**A table of crystals of space group Imma that contain oxygen with band gaps**

The band gaps below are computed values. We got them with PBE0 in VASP, for 7 crystals of space group Imma that contain oxygen. We didn't relax the structures in this step. They'd been relaxed with PBEsol before. Everything is calculated except the mean atomic mass. That one you read off the formula.

| crystal | mean atomic mass (u) | band gap (eV) |
|---|---|---|
| CaTa2SnO7 | 57.52 | 2.5 |
| BaGe2SnO7 | 46.66 | 3.2 |
| CdTiO3 | 41.65 | 4.2 |
| BaHfGe2O7 | 52.10 | 4.7 |
| BaZrGe2O7 | 44.16 | 4.7 |
| Mg2ZrO4 | 29.12 | 6.4 |
| Mg2HfO4 | 41.59 | 6.7 |

- Put the band gap next to the mean atomic mass. Mostly, when one goes up, the other goes down.
- Here's an exception. The band gap of BaHfGe2O7, 4.7 eV, is larger than the 4.2 eV of CdTiO3. Even so, the mean atomic mass of BaHfGe2O7 is higher: 52.10 u, where CdTiO3 has 41.65 u.
- For the band gap, the two ends are Mg2HfO4 at 6.7 eV and CaTa2SnO7 at 2.5 eV.

Calculations like these do not show if all these crystals can be made. Some of them exist only on paper.